**Work function and surface energy of films with (11-20) faces**

We now look at 17 films with (11-20) faces. Their work function and surface energy, as given below, come from PBEsol calculations carried out in VASP 6.6.1.

| crystal | crystal structure | film | work function (eV) | surface energy (J/m²) |
|---|---|---|---|---|
| PdTe2(11-20) | CdI2 type | 10.1 Å | 4.69 | 0.743 |
| RhRu(11-20) | WC type | 6.7 Å | 4.57 | 3.334 |
| Al2GaCu2(11-20) | P3m1 | 4.1 Å | 4.51 | 1.074 |
| Al2Ni(11-20) | P-3m1 | 8.3 Å | 4.38 | 1.580 |
| InAuPdSn(11-20) | P3m1 | 4.2 Å | 4.33 | 0.924 |
| CaIn2P2(11-20) | P6_3/mmc | 6.0 Å | 4.22 | 0.931 |
| FeCo(11-20) | R-3m | 7.4 Å | 4.21 | 2.731 |
| TiTaWC3(11-20) | P3m1 | 9.2 Å | 4.16 | 3.304 |
| TaAlSiC(11-20) | R3m | 9.1 Å | 4.12 | 2.144 |
| ZrRuN2(11-20) | R-3m | 4.9 Å | 4.08 | 3.185 |
| ZrNbN2(11-20) | P-6m2 | 9.1 Å | 3.84 | 2.677 |
| Y2Sc2Si3(11-20) | P-6m2 | 7.1 Å | 3.83 | 1.155 |
| CdPb(11-20) | WC type | 10.2 Å | 3.79 | 0.375 |
| TiAl(11-20) | WC type | 5.7 Å | 3.54 | 1.655 |
| TiNbC(11-20) | P3m1 | 6.1 Å | 3.35 | 3.063 |
| La2Ni2I(11-20) | P-6m2 | 4.1 Å | 3.06 | 0.987 |
| Li5Mg(11-20) | P-6m2 | 6.1 Å | 3.03 | 0.570 |

The largest work function in the table belongs to PdTe2(11-20) (4.69 eV). The smallest work function belongs to Li5Mg(11-20) (3.03 eV). For this set of crystals, the surface energy and the work function vary without any clear link between them.